# Volume per atom, effective electron mass and minimum direct gap of crystals that contain cadmium

The table below contains 6 crystals that contain cadmium. For each of them it gives the volume per atom, effective electron mass and minimum direct gap, which were calculated with PBEsol using VASP 6.6.1.

| crystal | structure | volume per atom (Å³) | electron mass (mₑ) | minimum direct gap (eV) |
|---|---|---|---|---|
| CdSe | P6_3mc | 28.3 | 0.049 | 0.5 |
| Mg2CdO3 | C2/m | 10.7 | 0.260 | 2.3 |
| Cd2As3I | C2/c | 26.3 | 0.243 | 1.1 |
| Li2Ta2CdO7 | I4/mmm | 11.6 | 0.630 | 2.3 |
| MgZn2CdS4 | Cm | 21.4 | 0.177 | 1.9 |
| Mg2CdO3 | Immm | 10.7 | 0.258 | 2.5 |

Mg2CdO3 (Immm) has the largest minimum direct gap in this set, 2.5 eV, while CdSe has the smallest, 0.5 eV. As a general tendency, the minimum direct gap is smaller where the volume per atom is larger. For the 3 crystals in the table that contain oxygen, the minimum direct gap averages 2.4 eV, while the remaining crystals average 1.2 eV.